The table lists 11 crystals of two elements together with their density, volume per atom and elastic constant C44. All values were calculated with PW91 in GPAW 26.7.0.

```
crystal             density (g/cm³)  volume per atom (Å³)  C44 (GPa)
ZnO (zinc blende)             5.529                 12.22      65.56
InN (zinc blende)             6.707                 15.95      79.41
AlSb (zinc blende)            4.125                 29.94      37.08
AlSb (wurtzite)               4.127                 29.92      23.33
AlP (zinc blende)             2.306                 20.87      61.00
ZnSe (zinc blende)            5.114                 23.44      37.82
Al3Rh (Cu3Au type)            5.217                 14.63      36.89
CdSe (wurtzite)               5.391                 29.47      12.86
GaN (wurtzite)                5.742                 12.11      85.81
InP (zinc blende)             4.614                 26.24      42.36
GaAs (zinc blende)            5.025                 23.90      50.38
```

Compare any two crystals in the table. In most cases, the one with the higher elastic constant C44 has the smaller volume per atom. An example against the trend is GaAs compared with Al3Rh. With 50.38 GPa against 36.89 GPa, GaAs has the higher elastic constant C44. Its volume per atom, however, is larger: 23.90 Å³ against 14.63 Å³. Next, compare AlSb (zinc blende) with CdSe. This comparison also goes against the tendency. The elastic constant C44 is 37.08 GPa for AlSb (zinc blende) and 12.86 GPa for CdSe, so the elastic constant C44 of AlSb (zinc blende) is higher. The volume per atom is 29.94 Å³ for AlSb (zinc blende) and 29.47 Å³ for CdSe. Thus the volume per atom of AlSb (zinc blende) is larger than that of CdSe.

The volumes here come from PW91, which usually makes them slightly larger than measured. The densities are then slightly too low.